We calculate the effective hole mass, formation energy and effective electron mass of 12 crystals of 5 elements with PBEsol, using Quantum ESPRESSO 7.5, and collect the values in the table below.

\begin{tabular}{lrrr}
\hline
crystal & hole mass (mₑ) & formation energy (eV/atom) & electron mass (mₑ) \\
\hline
AlIn4SbAs2P2 (C2) & 0.07 & -0.22 & 0.03 \\
AlGaIn2AsP3 (Amm2) & 0.17 & -0.30 & 0.09 \\
YAl2Ga2InN6 (C2) & 1.20 & -0.88 & 0.23 \\
ScAlGa2In4O12 (P1) & 2.43 & -2.04 & 0.24 \\
Ga4Tl4TeSe2S5 (Pm) & 0.49 & -0.54 & 0.32 \\
Zn3SiGe2C3S3 (P31m) & 0.51 & -0.06 & 0.35 \\
Cs2Rb2CuIrC4 (P3m1) & 0.63 & 0.23 & 0.39 \\
CaLi4Ta4PbO14 (Cmmm) & 1.03 & -2.67 & 0.43 \\
KNaHf4Bi2O12 (Pmm2) & 1.80 & -2.72 & 0.52 \\
KZn2BO3F2 (R32) & 2.01 & -2.17 & 0.54 \\
Sc2GaInSi4O14 (C2) & 2.31 & -2.81 & 0.56 \\
BaSr2CaZr4O12 (Imm2) & 1.73 & -3.34 & 0.74 \\
\hline
\end{tabular}

Cs2Rb2CuIrC4 has the highest formation energy in the table, 0.23 eV/atom, and BaSr2CaZr4O12 has the lowest, -3.34 eV/atom. In most cases, a crystal with a larger effective electron mass has a lower formation energy. An exception is Cs2Rb2CuIrC4: its effective electron mass of 0.39 mₑ is larger than that of YAl2Ga2InN6 (0.23 mₑ), while its formation energy of 0.23 eV/atom is higher than that of YAl2Ga2InN6 (-0.88 eV/atom). For the crystals that contain oxygen, 6 in number, the mean formation energy is -2.62 eV/atom, while the remaining crystals average -0.29 eV/atom.